For 8 crystals that contain oxygen, the table gives the minimum direct gaps as calculated with TPSS. The calculations were run in VASP. The relaxation of the structures was done separately, with r2SCAN, before these calculations. The mean atomic mass column does not come from the calculations but from the chemical formula.

```
crystal   structure  minimum direct gap (eV)  mean atomic mass (u)
BeO        P4_2/mnm                     7.23                 12.51
AlPO4        C222_1                     6.09                 20.33
NbVMoO8          Cm                     1.68                 33.44
SrZrO3         Pnma                     3.88                 45.37
SnO2         P6_222                     2.27                 50.24
Sr2In2O5       Ima2                     1.13                 53.88
CdRh2O4      spinel                     1.02                 54.60
ZrHfO4       P4/mmm                     3.50                 55.62
```

BeO has the largest minimum direct gap in the table, 7.23 eV, and CdRh2O4 the smallest, 1.02 eV. The mean atomic mass and the minimum direct gap mostly move in opposite directions here: when the mean atomic mass is higher, the minimum direct gap tends to be smaller. This does not hold for ZrHfO4 and NbVMoO8. Although ZrHfO4 has a higher mean atomic mass, 55.62 u against 33.44 u, its minimum direct gap of 3.50 eV is larger than the 1.68 eV of NbVMoO8.